**Crystals that contain bromine: formation energy and minimum direct gap**

The following table gives the formation energy and minimum direct gap for 12 crystals that contain bromine. Every entry is the result of an r2SCAN calculation performed with GPAW 26.7.0.

| crystal | structure | formation energy (eV/atom) | minimum direct gap (eV) |
|---|---|---|---|
| CsCaIBr2 | P4/mmm | -2.24 | 5.02 |
| Cs3BrCl2 | P-3m1 | -2.20 | 5.10 |
| RbKIBr | P4/mmm | -1.95 | 4.68 |
| Cs2PtBr6 | Fm-3m | -1.37 | 1.59 |
| K2GeBr6 | P4/mnc | -1.35 | 1.27 |
| K2GeBr6 | Fm-3m | -1.34 | 0.89 |
| Tl2IBr | P4/mmm | -0.94 | 2.11 |
| Ga4Br7 | R-3m | -0.87 | 2.42 |
| Mg2SbBr | R-3m | -0.84 | 0.84 |
| CdBiS2Br | C2/m | -0.76 | 2.13 |
| CuBiBr4 | R-3m | -0.54 | 0.84 |
| Cu2BrCl | P3m1 | -0.48 | 0.89 |

I find that formation energy and minimum direct gap tend to move in opposite directions: where the formation energy is higher, the minimum direct gap is usually smaller. Consider CdBiS2Br and K2GeBr6 (Fm-3m). The formation energy is -0.76 eV/atom for CdBiS2Br and -1.34 eV/atom for K2GeBr6 (Fm-3m), so CdBiS2Br has the higher formation energy. Its minimum direct gap, however, is larger: 2.13 eV, as against 0.89 eV. If I take only the 3 crystals that contain iodine, the mean minimum direct gap comes to 3.94 eV. The remaining crystals give a mean of 1.77 eV.

I should add that these calculations say nothing about whether each of these crystals can actually be made. Some are known only from calculations.